## The volume per atom and Young's modulus of crystals that contain silicon

This table gives calculated volume per atom and Young's modulus for 10 crystals that contain silicon. The method is PET-OMAD-S, and the program is UPET 0.3.1.

| crystal | structure | volume per atom (Å³) | Young's modulus (GPa) |
|---|---|---|---|
| Si3Sn5 | P-43m | 28.8 | 62 |
| Si9Sn | R3m | 21.3 | 104 |
| Pt6SiGeSn | P-6 | 15.6 | 66 |
| Si2GeSnC2 | P3m1 | 15.3 | 162 |
| TiPtSi2 | P2_1/m | 15.3 | 183 |
| TaNbSi2Ge2 | Cm | 15.2 | 245 |
| TaWSi2Ge2 | C2/m | 14.6 | 322 |
| NbW2Si6 | C2/m | 13.7 | 355 |
| Zr5SiN8 | F-43m | 12.5 | 267 |
| Si3SnO8 | Immm | 8.9 | 373 |

As a rule, though not without exceptions, a higher Young's modulus goes with a smaller volume per atom in this table. Si9Sn and Pt6SiGeSn go against the tendency. With 104 GPa against 66 GPa, the Young's modulus of Si9Sn is higher, while its volume per atom, 21.3 Å³, is larger than that of Pt6SiGeSn, 15.6 Å³. The largest volume per atom belongs to Si3Sn5 (28.8 Å³), the smallest volume per atom to Si3SnO8 (8.9 Å³).